### Formation energy, static permittivity, electronic permittivity and birefringence of crystals of space group I-4

This table holds formation energy, static permittivity, electronic permittivity and birefringence for 11 crystals of space group I-4. The values come from PBEsol calculations run in the unnamed code.

| crystal | formation energy (eV/atom) | static relative permittivity | electronic relative permittivity | birefringence, extraordinary less ordinary index |
|---|---|---|---|---|
| YV2InO8 | −2.5526 | 19.1 | 5.5 | −0.1215 |
| LiPbBO4 | −1.7199 | 11.2 | 4.6 | 0.1075 |
| BeSeO4 | −1.3743 | 4.9 | 2.8 | 0.0277 |
| CaMgAlAgS4 | −1.2132 | 7.6 | 4.9 | −0.0994 |
| Na2AlGaS4 | −1.0979 | 8.2 | 4.5 | −0.0014 |
| ZnAl2Se4 | −0.7973 | 9.2 | 6.6 | 0.0062 |
| Al2CdSe4 | −0.7753 | 9.3 | 6.5 | −0.0210 |
| LiGaSnS4 | −0.7426 | 8.7 | 5.6 | 0.1054 |
| Na2CuPS4 | −0.7039 | 14.3 | 5.7 | −0.0958 |
| GaAgSiSe4 | −0.4185 | 10.4 | 7.9 | −0.0020 |
| Cd2SiGeN4 | −0.3612 | 11.7 | 6.3 | −0.0473 |

There is a tendency for the electronic permittivity to be higher in crystals whose formation energy is higher. Na2AlGaS4 and YV2InO8 go against this. The formation energy is −1.0979 eV/atom for Na2AlGaS4 and −2.5526 eV/atom for YV2InO8, while the electronic permittivity is 4.5 for Na2AlGaS4 and 5.5 for YV2InO8, so Na2AlGaS4 has the lower electronic permittivity despite its higher formation energy. Another case that does not fit is Na2CuPS4 compared with ZnAl2Se4. With −0.7039 eV/atom, Na2CuPS4 has a higher formation energy than ZnAl2Se4 with −0.7973 eV/atom, and still the electronic permittivity of Na2CuPS4 (5.7) is lower than that of ZnAl2Se4 (6.6). No crystal here exceeds the formation energy of Cd2SiGeN4, which is −0.3612 eV/atom, and none falls below that of YV2InO8, which is −2.5526 eV/atom. Of the crystals in the table, 3 contain oxygen. Their mean formation energy is −1.8823 eV/atom, and that of the others is −0.7637 eV/atom.